## Summary of density and volume per atom in crystals of space group Amm2 that contain sulfur

For 12 crystals of space group Amm2 that contain sulfur, we calculated the density and volume per atom with PBE, using VASP, and collect the results here. No calculation is needed for the mean atomic mass, which the formula fixes.

```
crystal     density (g/cm³)  volume per atom (Å³)  mean atomic mass (u)
Cu3CS                   6.3                  12.4                  46.9
ZrTi3S6O2               3.5                  18.2                  38.3
HfTi3S7O                4.0                  19.6                  46.9
NaLaTi2S6               3.4                  22.0                  45.0
Zn3CdSeS3               4.5                  22.4                  60.5
Fe8Te6SeS               6.1                  22.7                  82.7
BaTiS3                  4.1                  23.0                  56.3
Ag2Au2SeS               8.4                  23.8                 120.1
Ag5PS4I2                5.3                  25.0                  79.4
Cd4SeS3                 4.8                  27.0                  78.1
Ba2Zr2Se5S              5.1                  28.7                  88.4
Al2In6Te7S              5.4                  31.9                 104.3
```

Broadly, a larger volume per atom goes with a higher mean atomic mass in this set. Cd4SeS3 runs against this trend: its volume per atom is larger than that of Fe8Te6SeS (27.0 Å³ against 22.7 Å³), yet its mean atomic mass, at 78.1 u, is lower than the 82.7 u of Fe8Te6SeS. Another exception is Ba2Zr2Se5S. Compared with Ag2Au2SeS, it has a larger volume per atom, 28.7 Å³ against 23.8 Å³, yet a mean atomic mass that is lower, 88.4 u against 120.1 u. In this set, the volume per atom is largest for Al2In6Te7S (31.9 Å³) and smallest for Cu3CS (12.4 Å³).